Table of volume per atom and density for crystals that contain oxygen

What follows is a table of volume per atom and density for 8 crystals that contain oxygen, computed with VASP 6.6.1 at the PBE level. The mean atomic mass in the table is not a result of the calculations but follows directly from the chemical formula.

| crystal | volume per atom (Å³) | mean atomic mass (u) | density (g/cm³) |
|---|---|---|---|
| HO (P4/mmm) | 5.46 | 8.50 | 2.6 |
| SrAlO4 (I4/mmm) | 12.98 | 29.77 | 3.8 |
| GaO3 (Im-3m) | 8.97 | 29.43 | 5.4 |
| As2CO3 (P-3m1) | 10.54 | 34.98 | 5.5 |
| La2SnO4 (I4mm) | 17.08 | 65.79 | 6.4 |
| In3BiO3 (R3m) | 20.69 | 85.92 | 6.9 |
| CeO2 (fluorite) | 13.59 | 57.37 | 7.0 |
| TaO (P4/nmm) | 11.68 | 98.47 | 14.0 |

A higher density mostly goes together with a higher mean atomic mass in this set, with some exceptions. An example that runs the other way is GaO3, whose density of 5.4 g/cm³ is higher than the 3.8 g/cm³ of SrAlO4, while its mean atomic mass, 29.43 u, is lower than the 29.77 u found for SrAlO4.

The atoms of SrAlO4 occupy more room than those of GaO3, at 12.98 Å³ against 8.97 Å³ per atom. This is the entire reason why SrAlO4 is the less dense crystal even though its atoms are heavier, because density is the mean atomic mass divided by the volume per atom. Of all entries, TaO has the highest density, at 14.0 g/cm³, while HO has the lowest density, at 2.6 g/cm³.

PBE usually gives volumes slightly larger than measured ones, and so densities that are slightly too low.